The table lists the mean nearest-neighbour distance, effective electron mass and band gap of 7 crystals that contain lithium, calculated with PBE in VASP. Unlike the other columns, the mean atomic mass is fixed by the formula alone.

```
crystal,structure,mean nearest-neighbour distance (Å),mean atomic mass (u),electron mass (mₑ),band gap (eV)
Li2Nb2CdO7,I4/mmm,2.036,35,0.449,1.696
Li2Nb2PbO7,I4/mmm,2.051,43,0.449,1.565
Li3Ag2F5,Immm,2.082,33,0.580,1.271
KLiHfN2,P-4m2,2.246,51,0.542,1.772
LiAgCl2,Pmn2_1,2.434,46,0.440,2.390
Na3LiBr4,P-43m,2.691,49,0.413,4.252
CsRbLi4Br6,C2/m,2.759,60,0.364,4.209
```

A larger effective electron mass mostly goes with a smaller band gap. A counterexample is KLiHfN2, whose effective electron mass of 0.542 mₑ is larger than the 0.449 mₑ of Li2Nb2PbO7, while its band gap, 1.772 eV, is larger than the 1.565 eV found for Li2Nb2PbO7. No crystal in the table exceeds the band gap of Na3LiBr4 (4.252 eV), and none falls below that of Li3Ag2F5 (1.271 eV).

With PBE, calculated band gaps usually fall below measured values.